For 11 point defects in crystals that contain titanium, the density of states near the Fermi level and distance to the site's neighbours given below were calculated with PBEsol using VASP 6.6.1.

<table>
<tr><th>crystal</th><th>crystal structure</th><th>defect</th><th>DOS within 0.4 eV of the Fermi level (states/eV per atom)</th><th>mean distance to neighbours (Å)</th></tr>
<tr><td>TiSnSe4</td><td>–</td><td>25% Sb, sheet</td><td>0.28</td><td>2.72</td></tr>
<tr><td>TiSnSe2S2</td><td>–</td><td>25% Bi, sheet</td><td>0.22</td><td>2.79</td></tr>
<tr><td>HfTiCN</td><td>P4/mmm</td><td>25% V, −1% biaxial strain in the (001) plane</td><td>0.35</td><td>2.18</td></tr>
<tr><td>ZrHfTi2Si8</td><td>Pm</td><td>W-doped, cell of 24 atoms</td><td>0.37</td><td>2.70</td></tr>
<tr><td>HfTi3Si8</td><td>Amm2</td><td>Al-doped, cell of 36 atoms</td><td>0.27</td><td>2.77</td></tr>
<tr><td>Ti2CN</td><td>R-3m</td><td>25% Mo</td><td>0.36</td><td>2.16</td></tr>
<tr><td>Ti3TaSi4</td><td>Pmmm</td><td>25% Sn</td><td>0.62</td><td>2.89</td></tr>
<tr><td>Ti2NbCN2</td><td>Immm</td><td>25% Mo</td><td>0.40</td><td>2.17</td></tr>
<tr><td>TiTaSi4</td><td>F222</td><td>25% Sc</td><td>0.28</td><td>2.71</td></tr>
<tr><td>Ti3Al2Cu2</td><td>I4mm</td><td>25% Pt</td><td>0.75</td><td>2.73</td></tr>
<tr><td>HfTiN2</td><td>P4/mmm</td><td>25% C</td><td>0.35</td><td>2.20</td></tr>
</table>

- Knowing the distance to the site's neighbours of one of these crystals gives little indication of its density of states near the Fermi level.
- Of all entries, the largest distance to the site's neighbours belongs to Ti3TaSi4 with 25% Sn (2.89 Å) and the smallest distance to the site's neighbours to Ti2CN with 25% Mo (2.16 Å).
- Although their distance to the site's neighbours is almost equal (2.71 Å for TiTaSi4 with 25% Sc, 2.73 Å for Ti3Al2Cu2 with 25% Pt), the two crystals differ markedly in density of states near the Fermi level, with 0.28 states/eV per atom and 0.75 states/eV per atom.
- Of the entries, 4 contain nitrogen. Their distance to the site's neighbours averages 2.18 Å, against 2.76 Å for the others.